### Formation energy and lattice parameter a computed for crystals of space group I4/mmm that contain tin

The table lists formation energy and lattice parameter a for 9 crystals of space group I4/mmm that contain tin, calculated with AM05 in VASP 6.6.1.

| crystal | formation energy (eV/atom) | a (Å) |
|---|---|---|
| SnPb4Se2S3 | -0.47 | 4.2299 |
| ThRu2Sn2 | -0.30 | 4.4759 |
| NiAuSn | -0.16 | 4.0253 |
| V2Sn | -0.13 | 3.2265 |
| Au2Sn | -0.13 | 3.6928 |
| CuAuSn | -0.13 | 4.0770 |
| InAuSn | -0.08 | 4.1366 |
| CoAuSn | 0.00 | 4.0163 |
| AgSn3 | 0.06 | 4.7177 |

The largest value of lattice parameter a is found for AgSn3, the smallest for V2Sn. The two values are 4.7177 Å and 3.2265 Å. Sorting the entries by formation energy does not produce any recognizable order in lattice parameter a.